# Crystals of space group R3 with their computed maximum zone-centre phonon frequency without LO shift and transverse speed of sound

Listed are 12 crystals of space group R3 together with their maximum zone-centre phonon frequency without LO shift and transverse speed of sound. The numbers come from calculations with MACE-MPA-0, run in MACE 0.3.16.

| crystal | max. phonon at Γ, no LO shift (cm⁻¹) | transverse speed of sound (km/s) |
|---|---|---|
| AlGaIn2O6 | 631.18 | 3.591 |
| RbNiP3O9 | 1172.97 | 3.201 |
| Ti2MnZnO6 | 670.58 | 3.493 |
| ScAl2GaO6 | 684.05 | 4.687 |
| LiTa2AgO6 | 889.22 | 2.849 |
| GaInBi2O6 | 547.82 | 2.267 |
| La3ScO6 | 522.17 | 2.898 |
| Co8Si7Ge | 418.50 | 4.221 |
| Sc2AlGaO6 | 654.86 | 4.375 |
| Ru4Si3Ge | 416.13 | 3.533 |
| LuYAl2O6 | 746.25 | 3.728 |
| Mn3FeGe4 | 249.31 | 2.998 |

The transverse speed of sound does not appear to depend in any clear way on the maximum zone-centre phonon frequency without LO shift for these crystals. The highest maximum zone-centre phonon frequency without LO shift in the table belongs to RbNiP3O9, at 1172.97 cm⁻¹. At the other end, Mn3FeGe4 has the lowest maximum zone-centre phonon frequency without LO shift, at 249.31 cm⁻¹. A mean maximum zone-centre phonon frequency without LO shift of 361.31 cm⁻¹ is found for the 3 crystals that contain germanium, against 724.34 cm⁻¹ for the remaining ones.